**Table of lattice parameter b, mean nearest-neighbour distance and formation energy for crystals of space group P1 that contain selenium**

The lattice parameter b, mean nearest-neighbour distance and formation energy of 11 crystals of space group P1 that contain selenium were calculated with PBEsol. The program was GPAW 26.7.0. The results are in the table. Unlike the other values, the mean atomic mass follows directly from the formula.

| crystal | b (Å) | mean nearest-neighbour distance (Å) | mean atomic mass (u) | formation energy (eV/atom) |
|---|---|---|---|---|
| ZnCu2SnSe2S2 | 5.526 | 2.332 | 66.66 | -0.4312 |
| LiZnPTeSe3 | 6.297 | 2.334 | 66.83 | -0.4014 |
| Li2HgSiTeSe3 | 7.165 | 2.426 | 75.88 | -0.6267 |
| LiZnPTe3Se | 6.520 | 2.417 | 80.72 | -0.2591 |
| ZnCu2GeTe2Se2 | 5.772 | 2.436 | 84.78 | -0.2378 |
| HfSnSe2S2 | 6.491 | 2.594 | 86.54 | -0.8040 |
| CdAg2GeSe4 | 7.220 | 2.469 | 89.58 | -0.2522 |
| ZnCu2GeTe3Se | 5.875 | 2.459 | 90.86 | -0.1901 |
| Ga2In6Te6SeS | 8.381 | 2.875 | 106.56 | -0.2958 |
| Te5Se | 7.177 | 2.796 | 119.50 | -0.0042 |
| Sn5Pb3Te4Se2S2 | 8.662 | 2.918 | 121.73 | -0.3844 |

There is a trend. A larger lattice parameter b tends to go with a larger mean nearest-neighbour distance. The trend has exceptions. One is LiZnPTe3Se. Its lattice parameter b is 6.520 Å, above the 5.875 Å of ZnCu2GeTe3Se. But its mean nearest-neighbour distance, 2.417 Å, is smaller than the 2.459 Å of ZnCu2GeTe3Se. The mean lattice parameter b is 5.998 Å for the 5 crystals that contain zinc. For the others it is 7.516 Å.